The table below lists the band gap and effective electron mass of 12 crystals of three elements, calculated with optB88-vdW in VASP. Structural relaxation had been carried out beforehand with r2SCAN, and the resulting structures were used without further change. It should be kept in mind that the mean atomic mass follows from the formula and is therefore not an outcome of the calculations.

| crystal | structure | band gap (eV) | mean atomic mass (u) | electron mass (mₑ) |
|---|---|---|---|---|
| ZrHfSe4 | P2_1/m | 0.66 | 98 | 0.351 |
| Cs2SnCl6 | Fm-3m | 2.59 | 66 | 0.573 |
| K4CdAs2 | R-3m | 0.59 | 60 | 0.224 |
| Ga2InP3 | P3m1 | 0.84 | 58 | 0.080 |
| Ga3In2N5 | I-4m2 | 0.54 | 51 | 0.074 |
| AlIn2N3 | Immm | 0.97 | 50 | 0.141 |
| K2SnCl6 | Fm-3m | 2.39 | 46 | 0.460 |
| ScInO3 | Cm | 2.49 | 42 | 0.338 |
| TiSiO4 | C2 | 3.62 | 23 | 2.476 |
| AlPO4 | I-4 | 5.73 | 20 | 0.565 |
| Al3B5N8 | Cm | 3.48 | 15 | 0.419 |
| LiH2N | I-4 | 3.42 | 6 | 0.578 |

Among these crystals, the effective electron mass is largest for TiSiO4 (2.476 mₑ) and smallest for Ga3In2N5 (0.074 mₑ). A tendency can be observed for the band gap to be larger in crystals whose effective electron mass is larger, though not without exceptions. Compared with AlIn2N3, ZrHfSe4 has the larger effective electron mass (0.351 mₑ against 0.141 mₑ) and nevertheless the smaller band gap (0.66 eV against 0.97 eV), contrary to the tendency. Cs2SnCl6 and AlPO4 have nearly the same effective electron mass (0.573 mₑ and 0.565 mₑ), yet their band gap differs clearly (2.59 eV against 5.73 eV). The 3 crystals that contain oxygen have a mean effective electron mass of 1.126 mₑ, against 0.322 mₑ for the remaining crystals.